**Crystals of three elements, density of states near the Fermi level, formation energy and mean nearest-neighbour distance from calculation**

We report calculated density of states near the Fermi level, formation energy and mean nearest-neighbour distance for 13 crystals of three elements. Calculations used r2SCAN+D3(BJ)+SOC in the unnamed plane-wave code.

\begin{tabular}{lrrr}
\hline
crystal & DOS within 0.2 eV of the Fermi level (states/eV per atom) & formation energy (eV/atom) & mean nearest-neighbour distance (Å) \\
\hline
Ti5NbC3 (P31m) & 0.77 & -0.728 & 2.11 \\
Hf5NbC3 (P31m) & 0.73 & -0.735 & 2.24 \\
HfMoN2 (P-6m2) & 0.55 & -1.007 & 2.18 \\
TiMoN2 (P-6m2) & 0.55 & -1.150 & 2.13 \\
Al2RuMo5 (P-4m2) & 0.55 & -0.249 & 2.51 \\
Al2WMo5 (P-4m2) & 0.43 & -0.229 & 2.53 \\
NbV5C3 (P31m) & 0.42 & -0.560 & 2.01 \\
ZrMoN2 (P-6m2) & 0.36 & -1.062 & 2.18 \\
Ta3WC4 (Pm-3m) & 0.34 & -0.496 & 2.21 \\
LaZrN2 (R-3m) & 0.26 & -1.837 & 2.37 \\
LuZrN2 (R-3m) & 0.23 & -2.113 & 2.30 \\
YZrN2 (R-3m) & 0.23 & -2.064 & 2.32 \\
Ta5NbC3 (P31m) & 0.21 & -0.726 & 2.18 \\
\hline
\end{tabular}

Mean nearest-neighbour distance varies independently of density of states near the Fermi level across the listed crystals, as far as the table shows.